## Crystals that contain germanium: density of states near the Fermi level and formation energy

The table lists the density of states near the Fermi level and formation energy of 16 crystals that contain germanium. All values were calculated with PBEsol in VASP 6.6.1.

```
crystal      structure  DOS within 0.2 eV of the Fermi level (states/eV per atom)  formation energy (eV/atom)
TaSi3Ge3C           Cm                                                      0.446                       0.362
ZnGeB2C         Pmn2_1                                                      0.155                       0.471
CdCuGe            Ima2                                                      0.324                       0.080
SiGe2C             R3m                                                      0.258                       0.456
Pt6Si2Ge           P-6                                                      0.204                      -0.579
TaSi2Ge2C         Imm2                                                      0.327                       0.269
Na2PtGeO4        P-3m1                                                      0.508                      -0.869
GePb5             P3m1                                                      0.272                       0.323
Zr2Si3Ge3C2        R3m                                                      0.558                       0.197
SrZrFe4Ge4        C2/m                                                      0.650                      -0.340
ScTaGe2Te2        P4mm                                                      0.273                      -0.576
CaCu2Ge2        I4/mmm                                                      0.303                      -0.417
Ge3Sn4            C2/m                                                      0.474                       0.137
VCd2Ge          P4/mmm                                                      0.946                       0.227
NiGe         CsCl type                                                      0.486                      -0.131
InGeSbSe4        I-4m2                                                      0.212                      -0.247
```

There is no clear trend between formation energy and density of states near the Fermi level in this set of crystals. The density of states near the Fermi level is highest for VCd2Ge, at 0.946 states/eV per atom. It is lowest for ZnGeB2C, at 0.155 states/eV per atom.